Calculated density of states near the Fermi level, density, minimum optical phonon frequency and mean nearest-neighbour distance of crystals of two elements

Each row of the table is one of 13 crystals of two elements. The columns give the density of states near the Fermi level, density, minimum optical phonon frequency and mean nearest-neighbour distance from r2SCAN calculations. VASP 6.6.1 was used for all of them.

```
crystal,structure,DOS within 0.2 eV of the Fermi level (states/eV per atom),density (g/cm³),min. optical phonon at Γ (cm⁻¹),mean nearest-neighbour distance (Å)
Ir3Si,Cu3Au type,1.0,18.18,62,2.69
FeAu3,Cu3Au type,1.2,16.19,68,2.86
NiHg4,Im-3m,0.2,12.61,36,2.64
Th2In,I4/mcm,1.0,10.39,55,3.23
Mo2C,CdI2 type,0.5,9.01,192,2.11
ErH2,fluorite,2.2,8.19,923,2.23
YAg2,P6/mmm,0.7,7.71,72,2.89
ZrTe,NiAs type,0.4,7.53,126,2.93
AcH2,fluorite,0.3,7.36,786,2.56
CoB,NiAs type,0.2,7.23,278,1.96
ZrSi,Cmmm,0.4,5.42,115,2.73
Al2Ni,CdI2 type,0.4,4.65,177,2.46
Mg2Ni,antifluorite,0.4,3.17,211,2.63
```

The range of the minimum optical phonon frequency runs from 36 cm⁻¹ for NiHg4 to 923 cm⁻¹ for ErH2. Look at the minimum optical phonon frequency and the mean nearest-neighbour distance side by side. Where the minimum optical phonon frequency is higher, the mean nearest-neighbour distance is mostly smaller. ZrTe and NiHg4 do not fit the tendency. ZrTe has a higher minimum optical phonon frequency (126 cm⁻¹, against 36 cm⁻¹ for NiHg4). Its mean nearest-neighbour distance is larger all the same (2.93 Å, against 2.64 Å).